## Effective hole mass and band gap of crystals that contain oxygen

The table below contains 12 crystals that contain oxygen. For each of them it gives the effective hole mass and band gap, which were calculated with LDA using SIESTA. Structural relaxation was done beforehand with rev-vdW-DF2, and the values here were calculated on those structures.

<table>
<tr><th>crystal</th><th>hole mass (mₑ)</th><th>band gap (eV)</th></tr>
<tr><td>WMo3O8 (P-6m2)</td><td>0.523</td><td>0.481</td></tr>
<tr><td>ScSbO3 (P4mm)</td><td>0.558</td><td>0.495</td></tr>
<tr><td>ZnSn5O6 (P4mm)</td><td>1.395</td><td>0.678</td></tr>
<tr><td>WMoO6 (P2_1/m)</td><td>1.654</td><td>0.885</td></tr>
<tr><td>CdSnO2 (P4/nmm)</td><td>0.797</td><td>0.925</td></tr>
<tr><td>Mg2Sb2O5 (P-3m1)</td><td>1.539</td><td>0.993</td></tr>
<tr><td>AlSbO3 (P4mm)</td><td>0.435</td><td>1.003</td></tr>
<tr><td>ZnSnO2 (P2_1/m)</td><td>1.216</td><td>1.113</td></tr>
<tr><td>TaPb2BiO6 (Pmm2)</td><td>1.321</td><td>1.242</td></tr>
<tr><td>Mg3PbO4 (I4mm)</td><td>1.373</td><td>1.322</td></tr>
<tr><td>TaAlPb2O6 (P4/mmm)</td><td>0.467</td><td>1.337</td></tr>
<tr><td>MoO3 (Pnma)</td><td>1.620</td><td>1.603</td></tr>
</table>

Knowing the effective hole mass of a crystal in this set does not tell you much about its band gap. The effective hole mass hardly separates ZnSn5O6 (1.395 mₑ) from Mg3PbO4 (1.373 mₑ), whereas the band gap does: 0.678 eV for ZnSn5O6 and 1.322 eV for Mg3PbO4. WMoO6 has the largest effective hole mass in this set, 1.654 mₑ, while AlSbO3 has the smallest, 0.435 mₑ.